**Table of band gaps for crystals that contain gallium**

Below are the band gaps of 13 crystals that contain gallium. They were calculated with rSCAN. The program was VASP. All structures had already been relaxed with PBE. This is a different method from the one used for the values. The mean atomic mass is fixed by the composition. It was not calculated.

| crystal | band gap (eV) | mean atomic mass (u) |
|---|---|---|
| LiGaSeS (I2_12_12_1) | 2.8 | 46.92 |
| GaInN2 (Pmn2_1) | 0.7 | 53.14 |
| LuGaO3 (I4/mcm) | 4.3 | 58.54 |
| Al3Ga2As5 (R3m) | 1.3 | 59.50 |
| Ga2AsP (R3m) | 1.1 | 61.34 |
| AlGaSbP (R3m) | 0.6 | 62.36 |
| ZrGa2 (Fddd) | 0.0 | 76.89 |
| AlGaIn2As4 (Pm) | 0.4 | 78.25 |
| Ga2SbAs (R3m) | 0.0 | 84.03 |
| GaInSbP (Pmm2) | 0.0 | 84.32 |
| GaInSbAs (Pmm2) | 0.0 | 95.31 |
| GaIn3Ag3Au (Amm2) | 0.0 | 116.85 |
| GaIn4Bi5 (R3m) | 0.0 | 157.39 |

Crystals with a higher mean atomic mass mostly have a smaller band gap. Al3Ga2As5 and GaInN2 go against this tendency. The mean atomic mass of Al3Ga2As5 is higher, at 59.50 u against 53.14 u. Yet its band gap is larger, at 1.3 eV against 0.7 eV. Compare LuGaO3 with Al3Ga2As5. Their mean atomic mass is close, at 58.54 u and 59.50 u. Their band gap is clearly different, at 4.3 eV and 1.3 eV.

The calculations do not settle whether all of these crystals can be made. Some of them are purely hypothetical.